**Calculated band gap and formation energy for a set of crystals of space group Amm2**

Here are the calculated band gap and formation energy for 9 crystals of space group Amm2, obtained with LDA in GPAW 26.7.0. The mean atomic mass in the table is not a calculated result. It follows from the formula.

```
crystal,band gap (eV),formation energy (eV/atom),mean atomic mass (u)
BaSrZr2O6,3.236,-3.66,50.34
SrHf2PbO6,3.575,-3.25,74.78
SrHf2SnO6,3.376,-3.23,65.93
SrTaNb2O6,0.000,-2.70,55.04
Na5LiS6,0.509,-0.94,26.19
CaHfPt2,0.000,-0.88,152.18
B2PN,0.000,-0.34,16.65
TaSi,0.000,-0.34,104.52
Si7Ge,0.356,0.01,33.65
```

The formation energy and the band gap mostly run opposite: where the formation energy is higher, the band gap tends to be smaller. An exception is Si7Ge: its formation energy is higher than that of SrTaNb2O6 (0.01 eV/atom against -2.70 eV/atom), yet its band gap is larger (0.356 eV against 0.000 eV).